r2SCAN calculations in the unnamed plane-wave code gave the defect formation energy, maximum gap near the Fermi level and outward shift of the neighbours listed here for 10 point defects in crystals that contain arsenic.

| crystal | crystal structure | defect | defect formation energy (eV) | max. gap near the Fermi level (eV) | mean outward shift of neighbours (Å) |
|---|---|---|---|---|---|
| AlAs | wurtzite | Al-on-As antisite, cell of 72 atoms | 2.911 | 1.18 | 0.1 |
| Al2In2Sb3As | Pm | Al-on-In antisite (site 4 of 4), cell of 32 atoms | −0.182 | 0.59 | −0.1 |
| Ga3AlAs4 | P-43m | Ga-on-Al antisite, cell of 64 atoms | 0.327 | 1.26 | 0.0 |
| Ga3As2P | I-4m2 | As-on-P antisite, cell of 30 atoms | 0.100 | 1.36 | 0.1 |
| Ga2AsP | R3m | Ga-on-As antisite, cell of 28 atoms | 2.550 | 0.91 | 0.0 |
| GaAlAs2 | I-42d | Ga-on-As antisite, cell of 40 atoms | 2.989 | 0.76 | 0.0 |
| GaAl3As4 | Amm2 | Al-on-Ga antisite, cell of 64 atoms | −0.367 | 1.63 | 0.0 |
| Ca2Be4As3P | Cm | P vacancy, cell of 49 atoms | 4.309 | 1.25 | 0.1 |
| ZnSnAsP | Cc | P vacancy, cell of 31 atoms | 1.867 | 0.35 | 0.1 |
| Al2AsP | R3m | P-on-Al antisite (next to 3 As and 1 P), cell of 64 atoms | 3.305 | 0.98 | 0.1 |

At the extremes of maximum gap near the Fermi level stand the Al-on-Ga antisite in GaAl3As4 with 1.63 eV and the P vacancy in ZnSnAsP with 0.35 eV. In this table, defect formation energy and maximum gap near the Fermi level show no clear relation.

The energies given are those of neutral defects, taking atoms from or giving them to the pure elements.